Calculated effective electron mass and minimum direct gap for crystals of three elements

The table lists the effective electron mass and minimum direct gap of 7 crystals of three elements, calculated with PBEsol in ABINIT.

\begin{tabular}{lrr}
\hline
crystal & electron mass (mₑ) & minimum direct gap (eV) \\
\hline
LaGaO3 (cubic perovskite) & 0.585 & 3.585 \\
LuGaO3 (C2/m) & 0.333 & 3.151 \\
Sr2ZnN2 (I4/mmm) & 0.335 & 0.799 \\
AlB4N5 (R3m) & 0.502 & 3.762 \\
AlInO3 (R32) & 0.259 & 2.769 \\
B3PN2 (I-4m2) & 0.413 & 1.488 \\
AlBN2 (Pmc2\_1) & 0.689 & 4.559 \\
\hline
\end{tabular}

At 4.559 eV, AlBN2 showed the largest minimum direct gap of the table. Sr2ZnN2 showed the smallest minimum direct gap, at 0.799 eV. As a tendency, the minimum direct gap was larger for crystals with a larger effective electron mass. Sr2ZnN2 was an exception when compared with AlInO3. Its effective electron mass was larger, 0.335 mₑ against 0.259 mₑ, and yet its minimum direct gap was smaller, 0.799 eV against 2.769 eV. LuGaO3 and Sr2ZnN2 had nearly the same effective electron mass (0.333 mₑ and 0.335 mₑ), but their minimum direct gap differed clearly (3.151 eV against 0.799 eV). Averaged over the 3 crystals that contain aluminium, the minimum direct gap was 3.697 eV. For the remaining crystals the mean was 2.256 eV.